### Comparing change in volume per atom, distance to the site's neighbours and density of states near the Fermi level across point defects in crystals that contain silicon

For 10 point defects in crystals that contain silicon, we worked out the change in volume per atom, distance to the site's neighbours and density of states near the Fermi level. The method was r2SCAN, and the program was the unnamed code. The table shows the values.

```
crystal,crystal structure,defect,change in volume (%),mean distance to neighbours (Å),DOS within 0.4 eV of the Fermi level (states/eV per atom)
Si2Ge3Sn5,R3m,"Al-doped, cell of 30 atoms",-1.50,2.629,0.101
Si3Sn,R-3m,"Al-doped, cell of 32 atoms",-1.29,2.435,0.082
NiPdSiGe,Pm,"Al-doped, cell of 32 atoms",-0.32,2.577,0.272
Zr2HfTiSi4,Pm,"Nb-doped, cell of 32 atoms",0.05,2.720,0.310
Mo5Si3,I4/mcm,"Ge-doped, cell of 48 atoms",0.36,2.594,0.611
Ti3Ta2Si3,Ama2,12.5% Sc,1.02,3.057,0.648
Ti2Si3Ge,P2,"Bi-doped, cell of 36 atoms",2.40,2.822,0.328
TiNiSi2,Pmmm,"In-doped, cell of 32 atoms",2.74,2.772,0.482
TiTaSi4,Amm2,25% Ge,3.19,2.624,0.403
Ta2Si,I4/mcm,25% Sn,5.28,2.743,0.549
```

In most cases, a larger change in volume per atom goes with a higher density of states near the Fermi level. There may be exceptions. TiTaSi4 with 25% Ge and Ge-doped Mo5Si3 go against this trend. The change in volume per atom of TiTaSi4 with 25% Ge is larger (3.19 % against 0.36 %). But its density of states near the Fermi level is lower (0.403 states/eV per atom against 0.611 states/eV per atom). In the table, the density of states near the Fermi level ranges from 0.082 states/eV per atom for Al-doped Si3Sn to 0.648 states/eV per atom for Ti3Ta2Si3 with 12.5% Sc. So Ti3Ta2Si3 with 12.5% Sc has the highest density of states near the Fermi level and Al-doped Si3Sn the lowest density of states near the Fermi level.